## Numerical results for crystals that contain arsenic: density, volume per atom and band gap

Listed below are 10 crystals that contain arsenic with their density, volume per atom and band gap, calculated in VASP at the r2SCAN+rVV10 level. The mean atomic mass requires no calculation. It is fixed by the formula. Not all of these crystals are necessarily possible to make. Calculations of this type cannot decide that, and some exist only on paper.

| crystal | structure | density (g/cm³) | volume per atom (Å³) | mean atomic mass (u) | band gap (eV) |
|---|---|---|---|---|---|
| PbSbAsO6 | P312 | 6.80 | 13.6 | 56 | 2.6 |
| Al2GaAsP2 | P3m1 | 3.42 | 21.1 | 43 | 1.7 |
| BAs | zinc blende | 5.22 | 13.6 | 43 | 1.3 |
| InAgAsCl | P3m1 | 5.01 | 27.6 | 83 | 0.7 |
| Zr2As2S | P-3m1 | 5.19 | 23.3 | 73 | 0.5 |
| GaBAs2 | P-6m2 | 4.19 | 22.8 | 58 | 0.3 |
| In4SbAsP2 | Pmm2 | 5.27 | 28.3 | 90 | 0.3 |
| TaNb3As2N2 | Cm | 9.29 | 14.2 | 80 | 0.0 |
| LuIn2Bi2As | P-6m2 | 6.83 | 36.4 | 150 | 0.0 |
| Ga2SbAs | P3m1 | 5.47 | 25.5 | 84 | 0.0 |

Crystals with a larger band gap tend to have a lower mean atomic mass. InAgAsCl and GaBAs2 depart from this tendency. The band gap of InAgAsCl is larger (0.7 eV against 0.3 eV), but its mean atomic mass is higher (83 u against 58 u).